The table covers 13 crystals of two elements. Their density, mean nearest-neighbour distance and Fermi velocity were obtained from calculations with r2SCAN+D3(BJ) in VASP.

```
crystal   structure  density (g/cm³)  mean nearest-neighbour distance (Å)  mean Fermi velocity (×10⁵ m/s)
CoO2      CdI2 type            5.267                                 1.86                           1.829
AlSb           R-3m            5.332                                 2.79                          11.065
GaSe      rock salt            6.160                                 2.72                          10.128
ZrTe2     CdI2 type            6.239                                 2.90                           3.937
SnAs      rock salt            6.913                                 2.85                          15.494
TaS2           R-3m            6.938                                 2.46                           5.319
La3Sn    Cu3Au type            7.097                                 3.54                           3.408
BiI2         I4/mmm            7.365                                 3.37                           5.295
BiI       rock salt            7.544                                 3.33                          10.818
HfTe2     CdI2 type            7.818                                 2.88                           3.666
MoN            C2/m            7.940                                 2.08                           4.628
AuCl         I4/mmm            9.120                                 2.64                           5.971
AuF          I4/mmm           11.555                                 2.42                           1.921
```

There is no clear relation between Fermi velocity and density in this table. AuF has the highest density in the table (11.555 g/cm³), and CoO2 has the lowest density (5.267 g/cm³).